The table below lists the calculated density of states near the Fermi level and volume per atom of 17 crystals of three elements, obtained with rev-vdW-DF2 in VASP.

| crystal | structure | DOS within 0.2 eV of the Fermi level (states/eV per atom) | volume per atom (Å³) |
|---|---|---|---|
| NiPt3S4 | R3m | 0.57 | 17.0 |
| ZrTiCl6 | P-31m | 0.52 | 24.9 |
| In3Sb2N | Immm | 0.35 | 23.4 |
| InAgAu2 | Pmm2 | 0.27 | 18.6 |
| WPCl | P-6m2 | 0.67 | 17.5 |
| MoSn2Te6 | R-3 | 0.63 | 29.8 |
| TaTlSe4 | P-6m2 | 0.83 | 23.8 |
| CoPSe3 | R-3 | 0.25 | 19.8 |
| TiNb2Se6 | R-3 | 0.56 | 21.5 |
| WPbSe4 | P2/m | 0.36 | 24.6 |
| PdPtTe4 | P2/m | 0.46 | 24.9 |
| VSnSe4 | P2/m | 0.59 | 23.1 |
| FeCoSe2 | P-4m2 | 0.49 | 17.9 |
| Au2Ge2Te5 | P-3m1 | 0.41 | 25.7 |
| WSeS | P3m1 | 0.37 | 19.2 |
| Nb2TeS3 | P3m1 | 1.00 | 21.0 |
| TiClO | Pmmn | 0.53 | 16.1 |

Comparing density of states near the Fermi level with volume per atom row by row, no consistent pattern appears. Similar density of states near the Fermi level does not guarantee similar volume per atom, as ZrTiCl6 (0.52 states/eV per atom, 24.9 Å³) and TiClO (0.53 states/eV per atom, 16.1 Å³) show. Reading down the column, Nb2TeS3 has the highest density of states near the Fermi level, 1.00 states/eV per atom, and CoPSe3 the lowest, 0.25 states/eV per atom.